The following 13 crystals of space group Fm-3m were calculated with PET-OMAD-S. The program was UPET 0.3.1. The table shows their longitudinal speed of sound, formation energy and Young's modulus.

```
crystal    longitudinal speed of sound (km/s)  formation energy (eV/atom)  Young's modulus (GPa)
Sc6InSnB2                                5.97                      −0.536                  142.5
WMo3                                     5.62                      −0.003                  265.4
NbVIr6                                   5.55                      −0.528                  500.7
Li6MgCl8                                 4.95                      −1.885                   45.9
Cu6AuPd                                  4.58                      −0.077                  149.7
Sr6BiPN2                                 4.50                      −0.903                   97.8
Cu6AuPt                                  4.40                      −0.099                  154.2
LiPt7                                    4.18                      −0.248                  227.3
La6AlInN2                                4.08                      −0.807                   79.3
K2SeBr6                                  2.48                      −1.039                   17.8
BaSrPb6                                  2.39                      −0.381                   39.6
Rb2SeBr6                                 2.28                      −1.072                   17.7
Cs2SeBr6                                 2.01                      −1.122                   16.7
```

The longitudinal speed of sound spans a range from 2.01 km/s for Cs2SeBr6 to 5.97 km/s for Sc6InSnB2. A trend is visible. Crystals with a higher longitudinal speed of sound mostly show a higher Young's modulus. Li6MgCl8 is an exception. Its longitudinal speed of sound is higher than that of LiPt7 (4.95 km/s against 4.18 km/s). Yet its Young's modulus, 45.9 GPa, is lower than that of LiPt7, 227.3 GPa.